For 12 crystals of three elements I ran r2SCAN calculations in GPAW 26.7.0 to get the minimum direct gap and effective hole mass. The values are in the table.

```
crystal      structure  minimum direct gap (eV)  hole mass (mₑ)
CsGaS2            C2/c                      3.8             2.2
Zn2BeS3           P3m1                      3.4             0.5
TiSiO4           I-4m2                      2.8             3.7
CrMoO6            Amm2                      2.2             1.5
TaFeSb    half-Heusler                      1.7             0.9
LiTlCl3          Fm-3m                      1.7             0.6
K5NaTe3          P-62m                      1.6             1.3
ZrSiC2             R3m                      1.3             0.8
Ga2BP3            P3m1                      1.1             0.2
Zn3HgTe4          P3m1                      0.9             0.2
AlGa5Sb6          P3m1                      0.5             0.1
BaBe2As2        I4/mmm                      0.5             0.2
```

On the whole the minimum direct gap goes up with the effective hole mass, with some exceptions. Compare K5NaTe3 and Zn2BeS3. The effective hole mass of K5NaTe3 is larger (1.3 mₑ against 0.5 mₑ), and still its minimum direct gap is smaller (1.6 eV against 3.4 eV).